### Data on effective electron mass and minimum direct gap for crystals that contain zirconium

Listed below are 10 crystals that contain zirconium with their effective electron mass and minimum direct gap, as obtained from TPSS calculations in Quantum ESPRESSO. The calculations used structures previously relaxed with r2SCAN. The mean atomic mass is not a calculated result. It follows from the chemical formula.

| crystal | structure | mean atomic mass (u) | electron mass (mₑ) | minimum direct gap (eV) |
|---|---|---|---|---|
| Zr3HfO8 | P1 | 48.3 | 1.47 | 3.92 |
| ZrHfO4 | P2_1 | 55.6 | 1.40 | 3.99 |
| ZrO2 | fluorite | 41.1 | 0.81 | 3.92 |
| ZrTi3O8 | P-4m2 | 30.2 | 0.87 | 2.63 |
| Ba2ZrTiO6 | Fm-3m | 51.0 | 0.62 | 2.58 |
| Ba2ZrTiO6 | P4/mmm | 51.0 | 0.62 | 2.56 |
| ZrHf3O8 | P-4m2 | 62.9 | 1.02 | 4.62 |
| SrZrAl2O6 | P4/mmm | 32.9 | 0.60 | 2.48 |
| ZrSiC2 | P6_3mc | 35.8 | 0.23 | 0.74 |
| ZrTi3O8 | Pmmm | 30.2 | 0.97 | 2.12 |

The table shows a tendency for the minimum direct gap to be larger in crystals whose effective electron mass is larger. The tendency does not hold in every case. Compare ZrTi3O8 (Pmmm) and Ba2ZrTiO6 (Fm-3m): the former has the larger effective electron mass (0.97 mₑ against 0.62 mₑ), but its minimum direct gap is smaller (2.12 eV against 2.58 eV). Mean effective electron mass: 1.30 mₑ for the 3 crystals that contain hafnium, 0.67 mₑ for the rest. These results do not indicate whether every crystal listed can be made. Some of them exist only on paper.